Point defects in crystals that contain selenium: calculated maximum gap near the Fermi level, distance to the site's neighbours and change in volume per atom

The table below gives the maximum gap near the Fermi level, distance to the site's neighbours and change in volume per atom for 12 point defects in crystals that contain selenium, all of them calculated with PBE in CP2K.

```
crystal,crystal structure,defect,max. gap near the Fermi level (eV),mean distance to neighbours (Å),change in volume (%)
ZnCdSe2,P3m1,"Al-doped, cell of 32 atoms",0.46,2.5030,1.46
Ge3TeSeS,Cm,"P-doped, cell of 24 atoms",0.42,2.5245,-3.06
Cd3Te2Se,P31m,25% As,0.25,2.6336,-3.93
HgSe,P3_221,"Cd-doped, cell of 24 atoms",0.76,2.6616,-1.46
TeSe5,P1,"Bi-doped, cell of 30 atoms",0.44,2.7722,-1.19
LuTlSe2,R-3m,12.5% P,0.82,2.7836,-1.99
HgCdSe2,P-4m2,"Sb-doped, +0.5% biaxial strain in the (001) plane, cell of 32 atoms",0.44,2.8260,1.26
Ge2SnTeSe2,P3m1,12.5% P,0.27,2.8670,-2.03
PbSe,rock salt,12.5% Ag,0.25,2.9888,-3.92
Pb3SeS2,I4/mmm,"As-doped, cell of 30 atoms",0.28,3.0146,-0.17
KNaSe,Pnma,12.5% Cd,1.30,3.0245,1.22
Pb6Te5Se,C2/m,"As-doped, cell of 24 atoms",0.38,3.0599,-2.28
```

I observe a general tendency for the change in volume per atom to be larger in crystals whose maximum gap near the Fermi level is larger, with some exceptions. The trend breaks down for LuTlSe2 with 12.5% P relative to Sb-doped HgCdSe2. Its maximum gap near the Fermi level is larger, at 0.82 eV against 0.44 eV, but its change in volume per atom is smaller, at −1.99 % against 1.26 %. I find a mean maximum gap near the Fermi level of 0.30 eV for the 3 crystals that contain lead, and of 0.57 eV for the rest.